## Interlayer binding energy and mean nearest-neighbour distance of sheets that contain selenium

The table lists the interlayer binding energy and mean nearest-neighbour distance of 6 sheets that contain selenium, calculated with rev-vdW-DF2 in CP2K.

| crystal | form | binding energy of the two layers (J/m²) | mean nearest-neighbour distance (Å) |
|---|---|---|---|
| InSe | turned 180°, Se over Se | 0.1629 | 2.685 |
| GaInTeSe | parallel, Se over a hollow | 0.2513 | 2.664 |
| GeSb2Se4 | parallel, Se over Ge | 0.3200 | 2.806 |
| TiSeS | turned 180°, S over Ti | 0.3595 | 2.467 |
| NbSe2 | turned 180°, Se over Nb | 0.3778 | 2.625 |
| TaSeS | parallel, Se over Ta | 0.4127 | 2.518 |

The interlayer binding energy is highest for TaSeS and lowest for InSe, at 0.4127 J/m² and 0.1629 J/m². Where the interlayer binding energy is higher, the mean nearest-neighbour distance is mostly smaller. Against this, GeSb2Se4 has a higher interlayer binding energy than InSe (0.3200 J/m² against 0.1629 J/m²) but a larger mean nearest-neighbour distance (2.806 Å against 2.685 Å).